# Table of density, band gap and mean nearest-neighbour distance: crystals that contain boron

The table below lists the density, band gap and mean nearest-neighbour distance of 13 crystals that contain boron, all calculated with HSE06 in the unnamed code.

```
crystal            density (g/cm³)  band gap (eV)  mean nearest-neighbour distance (Å)
BP (zinc blende)             2.998            1.9                               1.9589
BN (wurtzite)                3.534            6.5                               1.5549
BAs (wurtzite)               5.247            1.8                               2.0606
InCu2BS4 (I-4)               4.468            2.5                               2.1078
VB (Cmcm)                    5.823            0.0                               1.9982
WB2 (P6/mmm)                13.106            0.0                               1.9565
NbB (rock salt)              7.138            0.0                               2.2936
AlB2SbAs2 (P3m1)             4.890            1.0                               2.2041
BP (wurtzite)                2.997            1.7                               1.9536
Al2B4Sb2AsP3 (Cm)            4.138            1.1                               2.1218
AlB3As2P2 (Fmm2)             3.848            1.3                               2.0607
B4As3P (Cm)                  4.756            1.7                               2.0117
BN (zinc blende)             3.544            5.8                               1.5572
```

The highest density in the table belongs to WB2 (13.106 g/cm³), and the lowest to BP (wurtzite) (2.997 g/cm³). Band gap and density broadly run against each other here: a larger band gap usually comes with a lower density. Compare BAs and Al2B4Sb2AsP3. Although BAs has the larger band gap (1.8 eV, with 1.1 eV for Al2B4Sb2AsP3), its density is higher, at 5.247 g/cm³ against 4.138 g/cm³. The density shows no steady trend down the group in BN (wurtzite) 3.534 g/cm³, BP (wurtzite) 2.997 g/cm³, BAs 5.247 g/cm³, although the rest of the formula stays the same.